Calculated values, PBE+D3(BJ) in GPAW: effective electron mass, minimum direct gap, effective hole mass and mean nearest-neighbour distance for 10 crystals of space group P3m1, one row per crystal.

```
crystal     electron mass (mₑ)  minimum direct gap (eV)  hole mass (mₑ)  mean nearest-neighbour distance (Å)
Ga7InS8                  0.189                      1.3            0.39                               2.3786
Ga3InSeS3                0.163                      1.1            0.34                               2.4322
W3MoTe2Se6               0.531                      1.1            0.97                               2.5660
ZrHfSn2S8                0.626                      1.6            0.82                               2.5626
ZrHfSnS6                 0.545                      1.5            0.70                               2.5576
Mo4Se7S                  0.597                      1.0            1.08                               2.5055
LuBiO3                   0.409                      2.0            0.54                               2.2979
Ga8Te2Se5S               0.111                      0.4            0.28                               2.4828
AlGa2As3                 0.050                      0.8            0.12                               2.4616
Ga7InSe7S                0.113                      0.8            0.23                               2.4765
```

I get the smallest effective electron mass for AlGa2As3 (0.050 mₑ) and the largest effective electron mass for ZrHfSn2S8 (0.626 mₑ). I see a tendency for the effective hole mass to be larger where the effective electron mass is larger. Compare ZrHfSn2S8 and W3MoTe2Se6. The effective electron mass of ZrHfSn2S8 is larger (0.626 mₑ against 0.531 mₑ), and still its effective hole mass is smaller (0.82 mₑ against 0.97 mₑ). Mean effective electron mass: 0.125 mₑ over the 5 crystals that contain gallium, 0.542 mₑ over all others.